12 crystals that contain niobium with their bulk modulus, transverse speed of sound and density, calculated with MACE-MPA-0 in MACE. The mean atomic mass is not a calculated result. It follows from the formula.

| crystal | structure | bulk modulus (GPa) | mean atomic mass (u) | transverse speed of sound (km/s) | density (g/cm³) |
|---|---|---|---|---|---|
| TaNbW4 | Cmme | 319.9 | 168.2 | 2.6 | 16.7 |
| TaNbTl6Se8 | P-43m | 21.6 | 133.2 | 1.0 | 7.1 |
| TaNb3Sb2As2 | Cm | 160.1 | 106.6 | 3.0 | 9.1 |
| NbPtSi | half-Heusler | 184.4 | 105.4 | 1.4 | 9.8 |
| TaNbN2 | Fdd2 | 344.4 | 75.5 | 3.9 | 11.6 |
| NbRuPb2O6 | P4/mbm | 157.1 | 70.4 | 2.4 | 8.6 |
| TaNb7N8 | Fmm2 | 406.9 | 59.0 | 4.4 | 9.0 |
| Hf2NbVO8 | C222 | 147.4 | 52.4 | 2.5 | 6.4 |
| TaNb2VO8 | Cmmm | 203.9 | 45.5 | 3.6 | 6.3 |
| YNbMn2O6 | Cc | 102.0 | 38.8 | 2.3 | 4.5 |
| ScNbO4 | P2_1/c | 197.2 | 33.6 | 4.3 | 5.0 |
| Li16TaNbP8O | R3 | 49.0 | 24.0 | 3.5 | 2.5 |

Where bulk modulus is higher, transverse speed of sound is mostly higher as well. For NbPtSi the bulk modulus is higher than for Li16TaNbP8O (184.4 GPa, 49.0 GPa), but the transverse speed of sound is lower (1.4 km/s, 3.5 km/s). Not all crystals listed here are necessarily possible to make. Some exist only on paper, and calculations like these do not settle the question.